**Point defects in crystals that contain oxygen: change in volume per atom and gap between filled and empty levels**

For 12 point defects in crystals that contain oxygen, the change in volume per atom and gap between filled and empty levels given here were computed at the WC level using GPAW 26.7.0.

```
crystal,crystal structure,defect,change in volume (%),gap between filled and empty levels (eV)
LiNbO2,P6_3/mmc,25% Se,19.53,0.9
Y2O3,P-3m1,11.1% As,16.84,0.0
ZnO,zinc blende,12.5% Pb,7.93,0.7
HfSiO4,I4_1/amd,25% Re,4.37,0.3
LiH2BrO,Cmcm,25% Te,4.20,0.0
WO3,ReO3 type,16.7% N,2.12,0.0
CaSb2O6,P-31m,16.7% N,1.66,1.0
CaLi2SiO4,I-42m,"Ge-doped, cell of 32 atoms",1.56,4.8
CsSbO3,cubic perovskite,25% Sn,1.04,0.0
TiSi2O6,C222,16.7% F,0.47,0.0
HfO2,P4_2/nmc,25% W,-2.67,0.9
In2CdO4,spinel,25% Ga,-4.31,1.0
```

Among the crystals listed, LiNbO2 with 25% Se has the largest change in volume per atom, at 19.53 %, while In2CdO4 with 25% Ga has the smallest, at -4.31 %. Within this table, knowing the gap between filled and empty levels of a crystal gives little indication of its change in volume per atom.